Crystals that contain nickel: maximum atomic spin moment and band gap

This table covers 7 crystals that contain nickel. Its columns hold the maximum atomic spin moment and band gap, which we obtain from PBE calculations in CP2K. rev-vdW-DF2 supplies the relaxed structures on which these calculations rest. The formula gives the mean atomic mass directly, independent of the calculations.

```
crystal   structure  max. spin moment of an atom (μB)  band gap (eV)  mean atomic mass (u)
NiPdW2O8       Immm                               0.0            0.0                    55
NiWO4          Cmmm                               1.4            0.0                    51
NiPSe3         C2/m                               1.0            0.3                    65
NiPS3          C2/m                               1.1            0.7                    37
Ni2BrCl3       C2/m                               1.5            0.9                    51
NiPO3          C2/m                               1.7            1.2                    28
NiPbCl4        C2/m                               1.5            1.2                    68
```

Where the maximum atomic spin moment is larger, the band gap tends to be larger too. Compare NiWO4 and NiPSe3. The maximum atomic spin moment of NiWO4 is larger, 1.4 μB against 1.0 μB, but its band gap is smaller: 0.0 eV against 0.3 eV.

Band gaps calculated with PBE are usually smaller than measured ones.